We calculated the maximum atomic spin moments of 9 crystals that contain cobalt. The method was LDA, and the program was SIESTA 5.4.2. The results are in the table. Before these calculations, the structures were relaxed with PBE. We did not calculate the mean atomic mass. We read it off the chemical formula.

| crystal | structure | mean atomic mass (u) | max. spin moment of an atom (μB) |
|---|---|---|---|
| TiCoO3 | R-3 | 30.96 | 2.49 |
| Ti2AlCo | P4/mmm | 45.41 | 0.00 |
| Fe2CoNi | Cm | 57.33 | 2.54 |
| Fe3Co2Ni | P2/m | 57.35 | 2.71 |
| Co5AgPd | P2_1/m | 72.71 | 1.70 |
| TaNb3Co8 | R3m | 77.59 | 0.02 |
| CoRh | R-3m | 80.92 | 1.61 |
| CoAg2Sn | Heusler | 98.35 | 1.53 |
| CoNiPdPt | Pmmm | 104.78 | 1.88 |

The largest maximum atomic spin moment belonged to Fe3Co2Ni. It came to 2.71 μB. The smallest belonged to Ti2AlCo, at 0.00 μB. Mean atomic mass and maximum atomic spin moment showed no clear relation in this table. The 3 crystals that contain nickel had a mean maximum atomic spin moment of 2.38 μB. The others averaged 1.23 μB.